**Calculated values of minimum direct gaps across crystals with the cubic perovskite structure that contain oxygen**

For 6 crystals with the cubic perovskite structure that contain oxygen, we report the minimum direct gaps as obtained from calculations with RPBE, run in Elk 10.4.9. Structural relaxation was done in a separate, earlier step with PBEsol, and the values here were computed on the resulting structures. Unlike the other columns, the mean atomic mass is not calculated in these runs. It is derived from the formula alone.

| crystal | mean atomic mass (u) | minimum direct gap (eV) |
|---|---|---|
| SrSnO3 | 50.9 | 2.3 |
| BaTiO3 | 46.6 | 2.0 |
| LaAlO3 | 42.8 | 3.7 |
| BaSnO3 | 60.8 | 1.4 |
| GeSnO3 | 47.9 | 2.5 |
| CaSnO3 | 41.4 | 2.8 |

The minimum direct gap is largest for LaAlO3, with 3.7 eV, and smallest for BaSnO3, with 1.4 eV. Across the table, crystals with a higher mean atomic mass tend to have a smaller minimum direct gap, although the trend is not strict. One departure from this trend is SrSnO3: its mean atomic mass of 50.9 u is higher than that of BaTiO3 (46.6 u), yet its minimum direct gap, 2.3 eV, is larger than the 2.0 eV of BaTiO3. The minimum direct gap decreases throughout the series CaSnO3 2.8 eV, SrSnO3 2.3 eV, BaSnO3 1.4 eV, in which only one element changes, going down its group.